### Density and elastic constant C12 calculated for crystals of two elements

Listed below are 15 crystals of two elements together with their density and elastic constant C12. Each value comes from a calculation with PBEsol in the unnamed plane-wave code.

<table>
<tr><th>crystal</th><th>structure</th><th>density (g/cm³)</th><th>C12 (GPa)</th></tr>
<tr><td>NbO2</td><td>rutile</td><td>5.9</td><td>257.7</td></tr>
<tr><td>Rh7Sn</td><td>Fm-3m</td><td>12.3</td><td>201.7</td></tr>
<tr><td>NbC</td><td>zinc blende</td><td>6.3</td><td>179.4</td></tr>
<tr><td>HfNb2</td><td>P-3m1</td><td>10.8</td><td>155.7</td></tr>
<tr><td>ZrC</td><td>zinc blende</td><td>5.3</td><td>141.3</td></tr>
<tr><td>Ag3Pt</td><td>I4/mmm</td><td>13.4</td><td>130.2</td></tr>
<tr><td>V2In</td><td>I4/mmm</td><td>7.7</td><td>117.3</td></tr>
<tr><td>Ni8W</td><td>I4/mmm</td><td>11.1</td><td>116.4</td></tr>
<tr><td>Ta2Al3</td><td>P4/m</td><td>9.2</td><td>94.7</td></tr>
<tr><td>In2S3</td><td>R-3c</td><td>4.9</td><td>73.1</td></tr>
<tr><td>Zr5Se4</td><td>I4/m</td><td>6.6</td><td>62.3</td></tr>
<tr><td>GdCd</td><td>CsCl type</td><td>8.8</td><td>51.2</td></tr>
<tr><td>InAs</td><td>rock salt</td><td>7.0</td><td>32.3</td></tr>
<tr><td>La2Zn</td><td>I4/mcm</td><td>7.0</td><td>32.2</td></tr>
<tr><td>YSb</td><td>rock salt</td><td>6.1</td><td>17.2</td></tr>
</table>

Knowing the density of a crystal in this table says little about its elastic constant C12. The density ranges from 4.9 g/cm³ for In2S3 to 13.4 g/cm³ for Ag3Pt.